Calculated density, mean nearest-neighbour distance, band gap and effective hole mass of crystals of space group I-42m that contain selenium

The table below lists the density, mean nearest-neighbour distance, band gap and effective hole mass of 10 crystals of space group I-42m that contain selenium, as calculated with HSE06 in VASP.

| crystal | density (g/cm³) | mean nearest-neighbour distance (Å) | band gap (eV) | hole mass (mₑ) |
|---|---|---|---|---|
| AlGaTl2Se4 | 6.36 | 2.6179 | 1.1 | 0.54 |
| LiInCd2Se4 | 4.96 | 2.5942 | 2.1 | 0.38 |
| Mg2AlAgSe4 | 4.06 | 2.4739 | 2.9 | 1.51 |
| Zn2GaAgSe4 | 5.39 | 2.4602 | 1.8 | 0.35 |
| Mg2AlCuSe4 | 3.94 | 2.4490 | 2.7 | 0.80 |
| Zn2AlAgSe4 | 5.05 | 2.4459 | 2.2 | 0.41 |
| Li2HgSiSe4 | 4.84 | 2.3913 | 2.2 | 1.55 |
| AgAu2PSe4 | 7.11 | 2.3883 | 0.4 | 0.13 |
| Cu2HgSiSe4 | 6.12 | 2.3801 | 1.0 | 0.35 |
| Cu2AgPSe4 | 5.48 | 2.3409 | 1.4 | 0.32 |

As a rule, those crystals whose density is higher have a band gap that is smaller. An exception is AlGaTl2Se4 compared with Cu2HgSiSe4. Its density is higher: 6.36 g/cm³ versus 6.12 g/cm³. Its band gap is larger: 1.1 eV versus 1.0 eV. Among the crystals in the table, AgAu2PSe4 has the highest density, at 7.11 g/cm³, while Mg2AlCuSe4 has the lowest, at 3.94 g/cm³. Such calculations leave open whether every crystal listed can be made. Some exist only on paper.